Calculated with PBE+D3(BJ) in CP2K, the minimum direct gaps of 11 crystals that contain gallium are collected in the table below. Relaxation of the crystal structures had been done beforehand with PBE. The column of mean atomic mass needs no calculation, since it follows from the formula.

```
crystal     structure  minimum direct gap (eV)  mean atomic mass (u)
AlGa5N6          P31m                      2.1                  38.3
Ga3AlAs4           Cm                      0.4                  67.0
Al2Ga3P5          R3m                      1.7                  41.8
AlGaIn2N4          Pm                      0.8                  47.8
GaAlSb2           R3m                      0.2                  85.1
Ga3In4P7          R3m                      0.5                  63.2
GaAlP2            R3m                      1.9                  39.7
AlGa3Sb2P2       Pmm2                      0.2                  67.7
Al2Ga3InN6       P3m1                      1.1                  38.5
Al3Ga2Sb5          Cm                      0.6                  82.9
AlGa3P4           R3m                      1.6                  45.0
```

The 3 crystals that contain antimony have a mean minimum direct gap of 0.3 eV, the others one of 1.3 eV. Taken over the whole table, a lower mean atomic mass is mostly found together with a larger minimum direct gap. The tendency does not hold for Al2Ga3P5 and Al2Ga3InN6. Of the two, Al2Ga3P5 has the larger minimum direct gap (1.7 eV against 1.1 eV), while its mean atomic mass is higher: 41.8 u against 38.5 u. Likewise, Al3Ga2Sb5 has a larger minimum direct gap than Ga3AlAs4 (0.6 eV and 0.4 eV, respectively), but the mean atomic mass of Al3Ga2Sb5 is higher, at 82.9 u against 67.0 u. These results do not show whether each crystal can be made. Some are known only on paper.